Below are 11 crystals that contain yttrium. For each, the table gives band gap and mean nearest-neighbour distance, calculated with PBEsol in VASP.

```json
[
  {"crystal": "Y2Sc2AlInP6", "structure": "P2/m", "band gap (eV)": 0.000, "mean nearest-neighbour distance (Å)": 2.67},
  {"crystal": "YTaWMo3", "structure": "R3m", "band gap (eV)": 0.000, "mean nearest-neighbour distance (Å)": 2.82},
  {"crystal": "GdY", "structure": "WC type", "band gap (eV)": 0.000, "mean nearest-neighbour distance (Å)": 3.50},
  {"crystal": "YSc4N5", "structure": "I4/mmm", "band gap (eV)": 0.000, "mean nearest-neighbour distance (Å)": 2.21},
  {"crystal": "YGa2In3N6", "structure": "Amm2", "band gap (eV)": 0.187, "mean nearest-neighbour distance (Å)": 2.14},
  {"crystal": "Y4InN5", "structure": "Immm", "band gap (eV)": 0.657, "mean nearest-neighbour distance (Å)": 2.39},
  {"crystal": "LaYTe3", "structure": "P3m1", "band gap (eV)": 0.662, "mean nearest-neighbour distance (Å)": 3.12},
  {"crystal": "YNbO4", "structure": "P-4m2", "band gap (eV)": 1.654, "mean nearest-neighbour distance (Å)": 2.09},
  {"crystal": "Y2TaNbO8", "structure": "P-4m2", "band gap (eV)": 1.916, "mean nearest-neighbour distance (Å)": 2.01},
  {"crystal": "YAl2BN4", "structure": "Pm", "band gap (eV)": 1.963, "mean nearest-neighbour distance (Å)": 1.71},
  {"crystal": "Lu3Y3Ta2O14", "structure": "C2", "band gap (eV)": 3.373, "mean nearest-neighbour distance (Å)": 2.08}
]
```

- By mean nearest-neighbour distance, YNbO4 and Lu3Y3Ta2O14 are almost equal (2.09 Å and 2.08 Å). By band gap, they are not: 1.654 eV against 3.373 eV.
- There is a tendency here. Crystals with a larger mean nearest-neighbour distance mostly show a smaller band gap.
- LaYTe3 goes against this. Its mean nearest-neighbour distance is larger than that of YSc4N5, 3.12 Å against 2.21 Å. Yet its band gap is larger: 0.662 eV against 0.000 eV.
- The 3 crystals that contain oxygen have a mean band gap of 2.314 eV. The others average 0.434 eV.